What follows are the calculated outward shift of the neighbours, defect formation energy and maximum shift of a host atom of 11 point defects in crystals that contain arsenic. The method was SevenNet-l3i5, and the program was SevenNet 0.13.0.

```
crystal       crystal structure                                                               defect  mean outward shift of neighbours (Å)  defect formation energy (eV)  max. shift of a host atom (Å)
NiAs                  NiAs type                                         Ni vacancy, cell of 31 atoms                                   0.0                           0.7                           0.07
Al3Ga4As7                    Cm                           Al vacancy (site 1 of 3), cell of 41 atoms                                  -0.2                           2.4                           0.25
AlGa3Sb2As2                Pmm2                           Ga vacancy (site 2 of 3), cell of 31 atoms                                  -0.3                           1.4                           0.37
In2AsP                      R3m  P vacancy, +3% biaxial strain in the (0001) plane, cell of 27 atoms                                  -0.3                           2.0                           1.18
AlAs                  NiAs type                                         As vacancy, cell of 71 atoms                                   0.2                           1.4                           0.21
Ga3InSb2As2                Amm2                           Ga vacancy (site 1 of 2), cell of 31 atoms                                  -0.2                           1.3                           0.25
BaNaCeAsO6                F-43m                                  Na-on-Ce antisite, cell of 40 atoms                                   0.1                           9.0                           0.39
Ga3AlAs4                     Cm                                  Ga-on-Al antisite, cell of 32 atoms                                   0.0                           0.3                           0.01
Al2Ga2SbAs2P               Fmm2                                         Ga vacancy, cell of 31 atoms                                  -0.2                           2.0                           0.43
Ga5InAsP5                  P3m1                                  As-on-In antisite, cell of 48 atoms                                  -0.1                           0.9                           0.12
Al2Ga3As5                   R3m                           Ga vacancy (site 2 of 3), cell of 39 atoms                                  -0.3                           2.1                           0.28
```

The P vacancy in In2AsP has the largest maximum shift of a host atom in the table. The smallest belongs to the Ga-on-Al antisite in Ga3AlAs4. Look down the table, and a pattern appears. A higher defect formation energy generally goes with a larger maximum shift of a host atom. Compare the Al vacancy in Al3Ga4As7 with the Ga vacancy in AlGa3Sb2As2. The defect formation energy is 2.4 eV for the Al vacancy in Al3Ga4As7 and 1.4 eV for the Ga vacancy in AlGa3Sb2As2. The maximum shift of a host atom is 0.25 Å for the Al vacancy in Al3Ga4As7 and 0.37 Å for the Ga vacancy in AlGa3Sb2As2. So the Al vacancy in Al3Ga4As7 has the higher defect formation energy but the smaller maximum shift of a host atom. The Na-on-Ce antisite in BaNaCeAsO6 and the P vacancy in In2AsP likewise do not fit. The defect formation energy of the Na-on-Ce antisite in BaNaCeAsO6 (9.0 eV) is higher than that of the P vacancy in In2AsP (2.0 eV). The maximum shift of a host atom of the Na-on-Ce antisite in BaNaCeAsO6 (0.39 Å) is nevertheless smaller than that of the P vacancy in In2AsP (1.18 Å). On average, the maximum shift of a host atom is 0.58 Å for the 3 crystals that contain phosphorus. For the rest, it is 0.23 Å.